# Crystals of space group C222_1: shear modulus and lattice parameter c

For 9 crystals of space group C222_1, the shear modulus and lattice parameter c listed here come from calculations with PET-OMAD-S, carried out in UPET.

| crystal | shear modulus (GPa) | c (Å) |
|---|---|---|
| Zn5TeSeS3 | 29.98 | 5.5660 |
| Si4GeC | 71.98 | 5.0790 |
| AlGa2AsPN | 58.47 | 5.1709 |
| Si3GeC2 | 112.60 | 4.7298 |
| Si4GeSn | 40.22 | 5.6457 |
| Ga2CuPSeS | 34.81 | 5.4181 |
| TiTaSiC3 | 68.00 | 4.6486 |
| In3SbP2 | 25.56 | 6.0859 |
| MgZnCdS3 | 20.61 | 5.5873 |

MgZnCdS3 has the lowest shear modulus in the table (20.61 GPa), and Si3GeC2 the highest (112.60 GPa). Broadly speaking, a larger lattice parameter c goes hand in hand with a lower shear modulus in this table.

Si4GeSn and Zn5TeSeS3 go against the tendency: Si4GeSn has the larger lattice parameter c of the two (5.6457 Å against 5.5660 Å), while its shear modulus is higher (40.22 GPa against 29.98 GPa). Among the 3 entries that contain carbon, the mean shear modulus is 84.19 GPa, while for the others it is 34.94 GPa.